### Calculated mean nearest-neighbour distance and Poisson's ratio for crystals with the rock-salt structure that contain selenium

The following table covers 11 crystals with the rock-salt structure that contain selenium and gives their mean nearest-neighbour distance and Poisson's ratio as calculated with PET-OMat-S in UPET.

\begin{tabular}{lrr}
\hline
crystal & mean nearest-neighbour distance (Å) & Poisson's ratio \\
\hline
ScSe & 2.74 & 0.337 \\
SnSe & 3.03 & 0.291 \\
CdSe & 2.87 & 0.291 \\
GeSe & 2.84 & 0.232 \\
PbSe & 3.11 & 0.275 \\
YSe & 2.88 & 0.394 \\
BeSe & 2.46 & 0.209 \\
BaSe & 3.34 & 0.255 \\
FeSe & 2.59 & 0.460 \\
MgSe & 2.75 & 0.227 \\
BiSe & 3.07 & 0.407 \\
\hline
\end{tabular}

At 3.34 Å, the mean nearest-neighbour distance of BaSe is the largest in the set. BeSe has the smallest, 2.46 Å. Across the table, the Poisson's ratio and the mean nearest-neighbour distance vary without a clear connection. Moving one element down its group, the mean nearest-neighbour distance rises at each step: GeSe 2.84 Å, SnSe 3.03 Å, PbSe 3.11 Å.